# Computed distance to the site's neighbours and change in volume per atom of point defects in crystals that contain indium

I ran MACE-MPA-0+D3(BJ) calculations in MACE for 7 point defects in crystals that contain indium, and the table gives the resulting distance to the site's neighbours and change in volume per atom.

```
crystal	crystal structure	defect	mean distance to neighbours (Å)	change in volume (%)
GaIn3As4	R3m	Sn-doped, cell of 32 atoms	2.66	1.2
GaIn3TeSe3	P3m1	25% Ge	2.59	0.3
AlIn2SbAs2	P3m1	25% Mg, −1.6% biaxial strain in the (0001) plane	2.61	-0.4
GaIn3Te2Se2	P3m1	Hg-doped, cell of 32 atoms	2.84	-0.4
InP	wurtzite	Nb-doped, cell of 36 atoms	2.45	-0.5
InHO2	Pmn2_1	Zn-doped, cell of 32 atoms	2.17	-1.4
AlGaInAs3	P3m1	B-doped, cell of 24 atoms	2.22	-3.2
```

- The largest change in volume per atom in the table belongs to Sn-doped GaIn3As4 (1.2 %), and the smallest to B-doped AlGaInAs3 (-3.2 %).
- There is a general tendency for the distance to the site's neighbours to be larger in crystals whose change in volume per atom is larger, with some departures.
- An exception is GaIn3TeSe3 with 25% Ge: its change in volume per atom (0.3 %) is larger than that of Hg-doped GaIn3Te2Se2 (-0.4 %), yet its distance to the site's neighbours (2.59 Å) is smaller than that of Hg-doped GaIn3Te2Se2 (2.84 Å).